This table collects our SevenNet-0 results for the elastic constant C13, maximum zone-centre phonon frequency without LO shift, formation energy and volume per atom of 13 crystals that contain hafnium. We run all calculations in SevenNet 0.13.0.

```
crystal     structure  C13 (GPa)  max. phonon at Γ, no LO shift (cm⁻¹)  formation energy (eV/atom)  volume per atom (Å³)
Zr3Hf           P-6m2         94                                101.25                        0.00                23.234
Hf2PC             R3m         97                                534.05                       -0.56                19.315
Zr2Hf2O        P4/mmm        119                                278.67                       -1.04                18.319
Hf2GaC       P6_3/mmc         96                                522.73                       -0.79                16.692
Hf2TeN2         P-3m1        102                                501.90                       -1.47                16.375
HfNiRuSi2       I-4m2        172                                499.33                       -0.77                14.605
KHf2BiO6       P4/mmm        103                                742.54                       -2.67                14.033
HfZn2SnO6          R3        119                                685.57                       -2.11                11.799
Hf2MoN3         P-3m1        240                                500.93                       -1.24                11.212
ZrHfTiGeO8        I-4        128                                726.86                       -2.93                10.793
ZrHfMo4N6       P-3m1        301                                662.45                       -0.76                10.760
HfVN2          P4/mmm        177                                412.20                       -1.31                10.519
HfTi2MoN4        P4mm        145                                556.24                       -1.37                10.296
```

ZrHfMo4N6 has the highest elastic constant C13 in the table, 301 GPa, and Zr3Hf has the lowest elastic constant C13, 94 GPa. As a tendency, the table pairs a higher elastic constant C13 with a smaller volume per atom.

Hf2MoN3 and HfTi2MoN4 go against this tendency: Hf2MoN3 has the higher elastic constant C13 (240 GPa against 145 GPa), yet its volume per atom is larger, 11.212 Å³ against 10.296 Å³. Among the crystals that contain molybdenum, 3 in all, the mean elastic constant C13 is 229 GPa. For the rest it is 121 GPa.